## Calculated mean nearest-neighbour distance, lattice parameter b and lattice parameter c of crystals of space group Pna2_1 that contain nitrogen

We ran r2SCAN calculations in the unnamed plane-wave code for 10 crystals of space group Pna2_1 that contain nitrogen and report their mean nearest-neighbour distance, lattice parameter b and lattice parameter c in the following table.

```
crystal  mean nearest-neighbour distance (Å)  b (Å)  c (Å)
CdGeN2                                1.9532  6.892   5.43
ScAlN2                                1.9332  6.757   4.99
ZnSnN2                                2.0497  6.733   5.47
CdSiN2                                1.8714  6.715   5.25
MgGeN2                                1.9104  6.606   5.17
MgSiN2                                1.8219  6.453   4.98
MnSiN2                                1.8276  6.444   5.07
ZnGeN2                                1.8979  6.425   5.19
ZnSiN2                                1.8119  6.253   5.02
BeSiN2                                1.7423  5.741   4.67
```

At the top of the range in mean nearest-neighbour distance sits ZnSnN2 with 2.0497 Å, and at the bottom BeSiN2 with 1.7423 Å. As a rule, the lattice parameter b tends to be larger where the mean nearest-neighbour distance is larger. An example that does not fit is ZnGeN2, whose mean nearest-neighbour distance (1.8979 Å) is larger than that of MgSiN2 (1.8219 Å), although its lattice parameter b (6.425 Å) is smaller than that of MgSiN2 (6.453 Å). For ZnSiN2 1.8119 Å, ZnGeN2 1.8979 Å, ZnSnN2 2.0497 Å, where one element moves down a group, the mean nearest-neighbour distance rises at every step.